Computed values: volume per atom and density of crystals of three elements

Here we look at 10 crystals of three elements. For each one, the table gives the volume per atom and density as calculated with r2SCAN using the unnamed code.

| crystal | volume per atom (Å³) | density (g/cm³) |
|---|---|---|
| CrMoN2 (P-3m1) | 9.02 | 8.1 |
| FeCo4Ni4 (I4/mmm) | 10.74 | 9.0 |
| ZrTiN2 (P-6m2) | 10.79 | 6.4 |
| ZnCd3O4 (Pm-3m) | 12.34 | 7.9 |
| CoIrSi4 (P4/mmm) | 13.78 | 7.3 |
| Si2GeC (P6_3mc) | 15.24 | 3.8 |
| TiVGe2 (P4/mmm) | 16.40 | 6.2 |
| Si8SnC3 (Cm) | 16.91 | 3.1 |
| YScPb (I4/mmm) | 27.22 | 6.9 |
| CsAuI3 (I4/mmm) | 42.86 | 5.5 |

One trend stands out: when the volume per atom is larger, the density is in most cases lower. Not every pair follows it. Compare YScPb and Si2GeC: the volume per atom of YScPb is 27.22 Å³, that of Si2GeC is 15.24 Å³, but for the density we find 6.9 g/cm³ for YScPb and 3.8 g/cm³ for Si2GeC, so the density of YScPb is higher.

YScPb has the larger volume per atom, yet it is the denser of the two. The reason is that its atoms are heavier on average: 113.7 u against 35.2 u for Si2GeC. Density is mean atomic mass divided by volume per atom, so the heavier atoms of YScPb more than make up for the extra room. Among these crystals, CsAuI3 has the largest volume per atom (42.86 Å³). The smallest value, 9.02 Å³, is found for CrMoN2. Compare FeCo4Ni4 and ZrTiN2: their volume per atom is nearly the same (10.74 Å³ and 10.79 Å³), but their density differs clearly (9.0 g/cm³ and 6.4 g/cm³).